Table of net spin moment per atom, volume per atom, density and degree of spin polarisation near the Fermi level for crystals of two elements

The following table holds calculated net spin moment per atom, volume per atom, density and degree of spin polarisation near the Fermi level for 7 crystals of two elements. We run all calculations with PBEsol in VASP.

```
crystal           net moment per atom (μB)  volume per atom (Å³)  density (g/cm³)  degree of spin polarisation (%)
CoAu (R-3m)                           0.88                 14.05            15.13                             77.4
CeTe (rock salt)                      0.44                 30.26             7.34                             74.0
NiAu (P4/nmm)                         0.22                 13.71            15.48                             60.4
Fe3Rh (Fm-3m)                         2.26                 12.14             9.24                              3.8
Mn3As2 (C2/m)                         1.13                 13.34             7.83                             13.2
FeNi (I4_1/amd)                       1.62                 10.82             8.79                             65.7
Co2Pd (P6_3/mmc)                      1.33                 12.22            10.16                             79.0
```

- Crystals with a larger net spin moment per atom mostly have a smaller volume per atom.
- Compare CoAu with NiAu: CoAu has the larger net spin moment per atom, 0.88 μB against 0.22 μB, while its volume per atom of 14.05 Å³ is larger than the 13.71 Å³ of NiAu.
- CeTe shows the largest volume per atom in the table, at 30.26 Å³, while FeNi has the smallest, at 10.82 Å³.